Calculations with LDA in SIESTA provided the minimum direct gap and effective hole mass of the 13 crystals that contain lithium listed here. Before these calculations, all structures had been relaxed with PBEsol. Unlike the other columns, the mean atomic mass requires no calculation beyond the formula.

| crystal | structure | minimum direct gap (eV) | hole mass (mₑ) | mean atomic mass (u) |
|---|---|---|---|---|
| KLiTaNbS6 | R3 | 0.6 | 1.042 | 51.23 |
| KLiSe2 | P6_3/mmc | 0.8 | 0.815 | 51.00 |
| Na3LiS4 | P-6m2 | 1.0 | 0.758 | 25.52 |
| LiNbO2 | P6_3/mmc | 1.6 | 0.641 | 32.96 |
| CaLi2PbO4 | I-42m | 1.7 | 3.211 | 40.64 |
| Li2ScBiS4 | C2/m | 1.7 | 0.632 | 49.51 |
| KLiS2 | P6_3/mmc | 1.7 | 0.955 | 27.54 |
| Li2TaNbO6 | Pmm2 | 1.8 | 1.614 | 38.37 |
| KLiNb2O6 | R32 | 1.8 | 1.974 | 32.78 |
| Li2CrO4 | Cmcm | 2.5 | 1.898 | 18.55 |
| LiNbO3 | C2/m | 3.7 | 1.458 | 29.57 |
| Li3AsO4 | Pmn2_1 | 4.2 | 2.857 | 19.97 |
| Li6AsPO8 | P23 | 4.3 | 1.880 | 17.22 |

The minimum direct gap and the mean atomic mass tend to run in opposite directions: a larger minimum direct gap usually comes with a lower mean atomic mass. Li2TaNbO6 does not follow this tendency: its minimum direct gap is larger than that of Na3LiS4 (1.8 eV compared with 1.0 eV), yet its mean atomic mass is higher (38.37 u compared with 25.52 u). These calculations do not show whether all of these crystals can be made, and some exist only on paper.